Outward shift of the neighbours and maximum gap near the Fermi level for a set of indium vacancies

Listed below are 14 indium vacancies with their outward shift of the neighbours and maximum gap near the Fermi level. These are calculated values, obtained with r2SCAN in VASP 6.6.1.

\begin{tabular}{lrrrr}
\hline
crystal & crystal structure & defect & mean outward shift of neighbours (Å) & max. gap near the Fermi level (eV) \\
\hline
ScInO3 & R-3 & In vacancy, cell of 39 atoms & 0.187 & 3.0 \\
AlGa2InO6 & R3 & In vacancy, cell of 39 atoms & 0.100 & 2.5 \\
In2O3 & Ia-3 & In vacancy (site 1 of 2), cell of 39 atoms & 0.179 & 1.5 \\
KInTe2 & I4/mcm & In vacancy, cell of 31 atoms & 0.288 & 1.5 \\
YSc2InN4 & R-3m & In vacancy, cell of 31 atoms & 0.113 & 1.3 \\
Ga2InAsP2 & Cm & In vacancy, cell of 35 atoms & -0.171 & 1.3 \\
AlInAs2 & Cm & In vacancy (site 2 of 3), cell of 23 atoms & -0.248 & 1.0 \\
GaInP2 & P3m1 & In vacancy, cell of 35 atoms & -0.264 & 0.9 \\
Al2InSb3 & Cm & In vacancy (site 2 of 2), cell of 23 atoms & -0.225 & 0.9 \\
Sc3InN4 & I4/mmm & In vacancy, cell of 31 atoms & 0.077 & 0.8 \\
AlIn4As4P & Cm & In vacancy (site 1 of 4), cell of 29 atoms & -0.276 & 0.7 \\
Hf2InPt2Sb & I-42d & In vacancy, cell of 23 atoms & -0.014 & 0.6 \\
AlIn6As6P & Cm & In vacancy (site 5 of 6), cell of 27 atoms & -0.256 & 0.5 \\
AlGaIn2As4 & R3m & In vacancy (site 2 of 2), cell of 31 atoms & -0.248 & 0.3 \\
\hline
\end{tabular}

The outward shift of the neighbours and the maximum gap near the Fermi level tend to rise together: crystals with a larger outward shift of the neighbours mostly show a larger maximum gap near the Fermi level. For the In vacancy in Hf2InPt2Sb and the In vacancy in AlInAs2 the tendency is reversed. The outward shift of the neighbours is -0.014 Å for the In vacancy in Hf2InPt2Sb and -0.248 Å for the In vacancy in AlInAs2, while the maximum gap near the Fermi level is 0.6 eV and 1.0 eV, so that the maximum gap near the Fermi level of the In vacancy in Hf2InPt2Sb is smaller despite its larger outward shift of the neighbours. Of the crystals in the table, 5 contain arsenic. Their mean outward shift of the neighbours is -0.240 Å, while that of the others is 0.049 Å. Of the crystals in the table, the In vacancy in KInTe2 has the largest outward shift of the neighbours, at 0.288 Å, and the In vacancy in AlIn4As4P has the smallest outward shift of the neighbours, at -0.276 Å.